The mean nearest-neighbour distances in this table come from PBEsol calculations in GPAW and cover 14 crystals that contain lead. The mean atomic mass is not a calculated result. It follows from the formula.

| crystal | mean nearest-neighbour distance (Å) | mean atomic mass (u) |
|---|---|---|
| Ge5Pb3 (P3m1) | 2.602 | 123.1 |
| Sr2ZrPbO6 (Fm-3m) | 2.234 | 57.0 |
| Ca2GaPb (Amm2) | 3.011 | 89.3 |
| AgPb (P4/mmm) | 3.097 | 157.5 |
| LiLaPbP2 (Pmmm) | 2.677 | 83.0 |
| Zn2Pb2Se3S (Pm) | 2.497 | 101.8 |
| Pb6Te3SeS2 (P31m) | 2.911 | 147.4 |
| TiPbSO2 (Pmm2) | 2.114 | 63.8 |
| AgSiPb (P6_3/mmc) | 2.890 | 114.4 |
| SnPb3Se4 (Pm-3m) | 3.030 | 132.0 |
| Si4GeSnPbC5 (Cm) | 1.982 | 47.6 |
| Fe3RuPb4 (R3) | 2.635 | 137.2 |
| Si7Ge4PbC4 (P3m1) | 2.076 | 46.4 |
| Sc4CdPb (P-6m2) | 2.948 | 83.2 |

As a rule, the higher the mean atomic mass, the larger the mean nearest-neighbour distance, although the trend is not strict. One exception is Fe3RuPb4: its mean atomic mass is higher than that of Ca2GaPb (137.2 u against 89.3 u), yet its mean nearest-neighbour distance is smaller (2.635 Å against 3.011 Å).